**Computed maximum atomic spin moment, band gap and mean nearest-neighbour distance in crystals with the spinel structure**

For 11 crystals with the spinel structure I calculated the maximum atomic spin moment, band gap and mean nearest-neighbour distance with PBE, using VASP 6.6.1. The results are in the table.

| crystal | max. spin moment of an atom (μB) | band gap (eV) | mean nearest-neighbour distance (Å) |
|---|---|---|---|
| CrGa2O4 | 3.5 | 0.0 | 2.035 |
| Mn2ZnTe4 | 3.8 | 0.0 | 2.703 |
| CdFe2O4 | 3.9 | 0.0 | 2.078 |
| Cr2CuO4 | 2.6 | 0.0 | 1.988 |
| MgNi2O4 | 0.8 | 0.0 | 1.971 |
| Mn2ZnSe4 | 3.8 | 0.0 | 2.509 |
| Cr2NiO4 | 2.7 | 0.0 | 1.983 |
| MnGa2O4 | 4.4 | 0.9 | 2.033 |
| MgCr2O4 | 2.9 | 1.0 | 1.998 |
| Al2CoO4 | 2.5 | 1.1 | 1.937 |
| MnCr2O4 | 4.3 | 1.2 | 2.011 |

Of all the crystals in the table, Mn2ZnTe4 came out with the largest mean nearest-neighbour distance, 2.703 Å, while Al2CoO4 came out with the smallest mean nearest-neighbour distance, 1.937 Å. There was a general tendency for a larger mean nearest-neighbour distance to go with a larger maximum atomic spin moment. Mn2ZnTe4 and MnGa2O4 did not fit this. The mean nearest-neighbour distance of Mn2ZnTe4 was larger (2.703 Å against 2.033 Å), but its maximum atomic spin moment was smaller, 3.8 μB against 4.4 μB. Similar mean nearest-neighbour distance did not mean similar maximum atomic spin moment here: Cr2NiO4 and MnCr2O4 had 1.983 Å and 2.011 Å, but 2.7 μB and 4.3 μB. With PBE, calculated band gaps tend to come out smaller than the measured values.